For 8 point defects in crystals that contain nitrogen, the distance to the site's neighbours, maximum atomic spin moment and maximum gap near the Fermi level were calculated in the unnamed plane-wave code at the r2SCAN level and are listed below.

```
crystal   crystal structure                      defect  mean distance to neighbours (Å)  max. spin moment of an atom (μB)  max. gap near the Fermi level (eV)
GaN             zinc blende  Au-doped, cell of 32 atoms                            2.179                             0.461                                 0.9
ZnGeN2               Pna2_1  Ag-doped, cell of 32 atoms                            2.221                             0.257                                 1.6
CuCSN                   R3m  Al-doped, cell of 52 atoms                            1.723                             0.466                                 0.9
Ag3SeNO3                R3c  Br-doped, cell of 32 atoms                            1.899                             0.209                                 0.8
AlIn3N4               P-43m  Fe-doped, cell of 32 atoms                            1.985                             3.618                                 0.4
Li2MnN2               P-3m1                     4.17% C                            2.008                             2.674                                 0.7
AlN                wurtzite  Mn-doped, cell of 72 atoms                            1.966                             3.297                                 1.9
CuBC4N4               P-43m  Co-doped, cell of 40 atoms                            1.905                             1.982                                 1.8
```

Maximum gap near the Fermi level and distance to the site's neighbours do not appear to be related in any clear way here. Of all entries, Ag-doped ZnGeN2 has the largest distance to the site's neighbours at 2.221 Å, while Al-doped CuCSN has the smallest at 1.723 Å.